## Table of formation energy and maximum atomic spin moment for crystals that contain antimony

The formation energy and maximum atomic spin moment of 13 crystals that contain antimony are listed below. They were computed with VASP, using PBE.

| crystal | formation energy (eV/atom) | max. spin moment of an atom (μB) |
|---|---|---|
| Mn2CuAuSb2 (Cm) | 0.062 | 4.1 |
| BaMnSbF (P4/nmm) | −1.765 | 3.8 |
| Mn2BiSbO6 (Cm) | −1.427 | 3.7 |
| SrMnZnSb2 (Pnma) | −0.382 | 3.7 |
| MnNiSb (half-Heusler) | −0.211 | 3.7 |
| Mn9Zn7Sb8 (Fm-3m) | 0.011 | 2.6 |
| NiSb2O4 (P4_2/mbc) | −1.148 | 1.6 |
| Cr4SiSb2 (I4/mcm) | 0.064 | 1.4 |
| Ca3Co8Sb4 (Fm-3m) | −0.153 | 1.1 |
| Ba2Ca3Co2Sb6 (Pbam) | −0.579 | 1.1 |
| InCo2Sb (P-6m2) | 0.056 | 0.9 |
| YNi5Sb (Pnma) | −0.366 | 0.0 |
| Ga2NiRh4Sb (Pbam) | −0.398 | 0.0 |

Knowing the maximum atomic spin moment of a crystal here says little about its formation energy. The formation energy is highest for Cr4SiSb2, with 0.064 eV/atom. It is lowest for BaMnSbF, with −1.765 eV/atom.